This table holds the calculated transverse speed of sound, elastic constant C33, elastic constant C44 and density of 11 crystals of four elements. The calculations were done in UPET 0.3.1 at the PET-OMAD-S level. Whether all of these crystals can be made is not something these calculations answer. A few of them are known only on paper.

\begin{tabular}{lrrrrr}
\hline
crystal & structure & transverse speed of sound (km/s) & C33 (GPa) & C44 (GPa) & density (g/cm³) \\
\hline
VWAsC & R3m & 2.56 & 345.55 & 53.5 & 10.65 \\
Ti2WCN2 & P3m1 & 3.96 & 409.31 & 177.8 & 9.14 \\
Al3NiRhRu & P4mm & 3.67 & 322.69 & 109.3 & 7.49 \\
Zr3VC2N2 & R3m & 4.65 & 396.64 & 174.0 & 6.91 \\
Zn2HgTeSe2 & P3m1 & 1.75 & 95.72 & 17.8 & 6.50 \\
GeSn2Te2Se & P3m1 & 1.81 & 48.92 & 30.5 & 6.42 \\
Nb2Ge2SnC & I-4m2 & 1.77 & 156.43 & 29.8 & 6.42 \\
ZnCd2HgS4 & P-4m2 & 1.89 & 80.33 & 28.0 & 5.49 \\
B4Sb2AsP & R3m & 3.93 & 262.07 & 77.7 & 5.39 \\
ZnAg2SnS4 & I-42m & 2.00 & 88.93 & 27.8 & 4.93 \\
Ga2In3AsP4 & R3m & 2.61 & 132.20 & 28.7 & 4.76 \\
\hline
\end{tabular}

On the whole, a higher density tends to come with a higher elastic constant C33. An exception: GeSn2Te2Se has a density of 6.42 g/cm³ and Ga2In3AsP4 one of 4.76 g/cm³, so the density of GeSn2Te2Se is higher. Even so, the elastic constant C33 of GeSn2Te2Se (48.92 GPa) is lower than that of Ga2In3AsP4 (132.20 GPa). Likewise, Zn2HgTeSe2 does not follow the tendency when set beside B4Sb2AsP. Its density (6.50 g/cm³) is higher than that of B4Sb2AsP (5.39 g/cm³), while its elastic constant C33 (95.72 GPa) is lower than that of B4Sb2AsP (262.07 GPa). The density is highest for VWAsC (10.65 g/cm³) and lowest for Ga2In3AsP4 (4.76 g/cm³).